### Minimum optical phonon frequency, density and lattice parameter a for a set of crystals of space group Pm-3m

Listed below are 9 crystals of space group Pm-3m with their minimum optical phonon frequency, density and lattice parameter a. These are calculated values, obtained with SevenNet-l3i5 in SevenNet. I should add that the mean atomic mass comes from the formula, not from the calculations.

\begin{tabular}{lrrrr}
\hline
crystal & min. optical phonon at Γ (cm⁻¹) & density (g/cm³) & mean atomic mass (u) & a (Å) \\
\hline
ErRh3C & 98.8 & 11.185 & 97.60 & 4.1688 \\
Ho3ScN4 & 86.8 & 8.927 & 74.47 & 4.8033 \\
NdNi3C & -116.0 & 8.556 & 66.47 & 4.0103 \\
AlCo3C & 108.2 & 6.940 & 43.16 & 3.7237 \\
Mn3AlC & 137.9 & 6.128 & 40.76 & 3.8081 \\
Ti3AlC & 179.3 & 4.148 & 36.52 & 4.1812 \\
Sc3AlC & 170.4 & 3.143 & 34.77 & 4.5120 \\
BaB6 & 186.8 & 4.287 & 28.88 & 4.2782 \\
SrB6 & 172.7 & 3.419 & 21.78 & 4.1994 \\
\hline
\end{tabular}

Of the crystals in the table, BaB6 has the highest minimum optical phonon frequency, at 186.8 cm⁻¹, and NdNi3C has the lowest minimum optical phonon frequency, at −116.0 cm⁻¹. There is a general tendency for the mean atomic mass to be lower where the minimum optical phonon frequency is higher. An exception can be seen in ErRh3C, whose minimum optical phonon frequency (98.8 cm⁻¹) is higher than that of NdNi3C (−116.0 cm⁻¹), while its mean atomic mass (97.60 u) is higher than that of NdNi3C (66.47 u).

Where the table gives a phonon frequency below zero, this represents an imaginary frequency. The corresponding structure is therefore not stable in this form.